**Values of maximum gap near the Fermi level and defect formation energy for point defects in crystals that contain magnesium**

For 9 point defects in crystals that contain magnesium, the maximum gap near the Fermi level and defect formation energy were computed with PBEsol using Quantum ESPRESSO 7.5, and the results are given in the table.

| crystal | crystal structure | defect | max. gap near the Fermi level (eV) | defect formation energy (eV) |
|---|---|---|---|---|
| Mg2Al3InO8 | R-3m | Al vacancy, cell of 27 atoms | 2.959 | 11.7 |
| Mg4HfTiO8 | P222_1 | Mg vacancy (site 2 of 3), cell of 27 atoms | 3.329 | 8.8 |
| Mg6SO5 | P2/m | O vacancy (site 2 of 3), cell of 23 atoms | 2.292 | 6.6 |
| Mg2GeSnO6 | R3 | Sn interstitial, cell of 41 atoms | 1.737 | 6.6 |
| SrMgSe2 | R-3m | Mg vacancy, −1.5% biaxial strain in the (0001) plane, cell of 27 atoms | 2.271 | 5.0 |
| MgGeN2 | P3m1 | N vacancy (next to 1 Ge and 3 Mg), cell of 35 atoms | 0.748 | 1.6 |
| MgHg2Te3 | P3m1 | Te vacancy (next to 4 Hg), cell of 23 atoms | 0.352 | 1.4 |
| MgZnO2 | P-4m2 | Mg-on-Zn antisite, cell of 32 atoms | 2.068 | −2.3 |
| MgZn5O6 | P3m1 | Mg-on-Zn antisite (site 5 of 5), cell of 36 atoms | 1.054 | −2.4 |

Values of the maximum gap near the Fermi level extend from 3.329 eV in the case of the Mg vacancy in Mg4HfTiO8 to 0.352 eV in the case of the Te vacancy in MgHg2Te3. In most cases, a crystal with a higher defect formation energy than another also has the larger maximum gap near the Fermi level of the two. Compared with the Mg-on-Zn antisite in MgZnO2, the N vacancy in MgGeN2 has a higher defect formation energy (1.6 eV versus −2.3 eV) but a smaller maximum gap near the Fermi level (0.748 eV versus 2.068 eV), contrary to the general pattern. The comparison of the Te vacancy in MgHg2Te3 with the Mg-on-Zn antisite in MgZn5O6 also runs against the tendency. With a defect formation energy of 1.4 eV, compared with −2.4 eV for the Mg-on-Zn antisite in MgZn5O6, the Te vacancy in MgHg2Te3 has the higher defect formation energy of the two, but its maximum gap near the Fermi level is smaller: 0.352 eV against 1.054 eV. Taken as a group, the 6 crystals that contain oxygen average 2.240 eV in maximum gap near the Fermi level. The others average 1.124 eV.